What you see in the table are the density of states near the Fermi level and mean nearest-neighbour distance of 10 crystals of space group P6_3/mmc, calculated with PBE+D3(BJ) using VASP 6.6.1. We didn't compute the mean atomic mass. It is set by the formula of each crystal.

| crystal | DOS within 0.2 eV of the Fermi level (states/eV per atom) | mean nearest-neighbour distance (Å) | mean atomic mass (u) |
|---|---|---|---|
| Al | 0.393 | 2.811 | 26.98 |
| NaS2 | 0.802 | 2.639 | 29.04 |
| GeS2 | 0.368 | 2.492 | 45.58 |
| VSe2 | 0.386 | 2.479 | 69.63 |
| IrS2 | 0.798 | 2.397 | 85.45 |
| Mg2BiTe2 | 0.805 | 2.870 | 102.56 |
| Ag | 0.270 | 2.866 | 107.87 |
| HgBiO2 | 0.567 | 2.303 | 110.39 |
| BiSe2 | 0.794 | 2.935 | 122.31 |
| In3Au | 0.400 | 2.933 | 135.36 |

Sorting by mean nearest-neighbour distance tells you little about the density of states near the Fermi level. The two don't follow each other in any obvious way in this set. The density of states near the Fermi level spans from 0.270 states/eV per atom for Ag up to 0.805 states/eV per atom for Mg2BiTe2. Mg2BiTe2 (2.870 Å) and Ag (2.866 Å) are close in mean nearest-neighbour distance. In density of states near the Fermi level they are clearly apart, at 0.805 states/eV per atom and 0.270 states/eV per atom. Averaged over the 3 crystals that contain bismuth, the density of states near the Fermi level is 0.722 states/eV per atom. Over the remaining crystals it is 0.488 states/eV per atom.